The table below lists the mean nearest-neighbour distance and surface energy of 12 films with (010) faces that contain oxygen, all calculated with SevenNet-0 in SevenNet 0.13.0.

```
crystal         crystal structure    film  mean nearest-neighbour distance (Å)  surface energy (J/m²)
Cd2SnO4(010)                 Pbam  14.9 Å                                2.137                  0.748
Hf3O8(010)                   Cmmm  11.2 Å                                2.056                  0.820
MgZnO2(010)                  C2/m   4.5 Å                                2.043                  1.915
La2MgTiO6(010)             P2_1/c   8.5 Å                                2.035                  0.968
ZrHfO4(010)                    Pc   5.0 Å                                2.015                  1.293
ZrHf2TiO8(010)               Cmm2  10.2 Å                                1.994                  0.922
ZnCdO2(010)                Pmc2_1   6.0 Å                                1.984                  0.633
PtRhO4(010)                  Cmmm   9.6 Å                                1.970                  0.776
TaGaO4(010)                Pmc2_1   5.0 Å                                1.960                  0.257
TiVO4(010)                   Cmmm   9.8 Å                                1.894                  0.488
Nb2O5(010)                   Pmmn  19.3 Å                                1.884                  0.611
NbAlO4(010)                  Pbcn   5.6 Å                                1.811                  0.650
```

Crystals with a higher surface energy tend to have a larger mean nearest-neighbour distance as well, although the trend is not without exceptions. ZrHfO4(010) and Cd2SnO4(010) go against this trend. ZrHfO4(010) has the higher surface energy of the two (1.293 J/m² against 0.748 J/m²), yet its mean nearest-neighbour distance, 2.015 Å, is smaller than that of Cd2SnO4(010), 2.137 Å. The highest surface energy in the table belongs to MgZnO2(010) (1.915 J/m²), the lowest to TaGaO4(010) (0.257 J/m²).